We calculated the minimum direct gap and bulk modulus of 10 crystals that contain potassium with PBEsol, using ABINIT, and collect the results in the table below.

```
crystal         structure  minimum direct gap (eV)  bulk modulus (GPa)
KNbO3                 R3m                    3.003                 132
KMgF3    cubic perovskite                    7.399                  71
KAsS2                R-3m                    1.708                  50
KSnF3    cubic perovskite                    1.505                  44
KSnP               P6_3mc                    0.906                  31
K2AuP                Cmcm                    0.818                  25
K2AuSb               Cmcm                    1.008                  19
KH              rock salt                    3.251                  15
K3I2Cl              P-3m1                    3.780                  14
RbKIBr             P4/mmm                    3.995                  13
```

The highest bulk modulus in the table belongs to KNbO3 (132 GPa) and the lowest bulk modulus to RbKIBr (13 GPa). We find no evident connection between the minimum direct gap and the bulk modulus for this set of crystals.